The table below lists the net spin moment per atom, degree of spin polarisation near the Fermi level and Fermi velocity of 9 crystals of space group P3m1, all calculated with PBE in FLEUR MaX-R8.1.

| crystal | net moment per atom (μB) | degree of spin polarisation (%) | mean Fermi velocity (×10⁵ m/s) |
|---|---|---|---|
| TaCrCo | 1.0 | 7.97 | 2.74 |
| TaCoW | 0.3 | 14.22 | 3.01 |
| TiTaCo | 0.2 | 20.80 | 2.00 |
| NiCuRh | 0.4 | 34.42 | 2.99 |
| FePdPt | 1.2 | 52.49 | 4.58 |
| Fe2NiCu | 1.4 | 52.73 | 3.18 |
| FeNiPt | 1.3 | 58.71 | 3.95 |
| CoNiCu | 0.7 | 68.45 | 2.94 |
| FeCoNi | 1.6 | 71.57 | 2.46 |

The net spin moment per atom ranges from 0.2 μB for TiTaCo to 1.6 μB for FeCoNi. A higher degree of spin polarisation near the Fermi level generally goes along with a larger net spin moment per atom in this set. Among the departures from this tendency is TiTaCo. Its degree of spin polarisation near the Fermi level of 20.80 % exceeds the 7.97 % of TaCrCo, whereas its net spin moment per atom (0.2 μB) is smaller than the 1.0 μB found for TaCrCo. A second exception concerns CoNiCu and FePdPt. Although CoNiCu has the higher degree of spin polarisation near the Fermi level (68.45 % against 52.49 %), its net spin moment per atom is smaller than that of FePdPt (0.7 μB against 1.2 μB).